Crystals of space group Cm compared by minimum direct gaps

Calculated values of minimum direct gaps for 10 crystals of space group Cm are collected in the table. The calculations used HSE06@PBE in GPAW. All structures come from an earlier relaxation with r2SCAN, a different method. Mean atomic masses are taken from the formula and are not results of the calculations.

```
crystal      mean atomic mass (u)  minimum direct gap (eV)
Al4AsP3                        34                     2.44
Al3Ga2InN6                     35                     3.24
CaZn3O4                        38                     3.03
Al3InS6                        39                     2.42
InAlN2                         42                     2.26
Ga2AsP                         61                     1.90
AlGa4As5                       68                     1.49
MgCd5SeS5                      69                     2.13
Zn2Cd3Se2S3                    72                     1.89
Cd5HgTe6                      127                     1.08
```

Al3Ga2InN6 shows the largest minimum direct gap here (3.24 eV), Cd5HgTe6 the smallest (1.08 eV). As a rule, a larger minimum direct gap goes with a lower mean atomic mass in this table. Al3Ga2InN6 runs against this: its minimum direct gap is larger than that of Al4AsP3 (3.24 eV against 2.44 eV), yet its mean atomic mass, 35 u, is higher than the 34 u of Al4AsP3.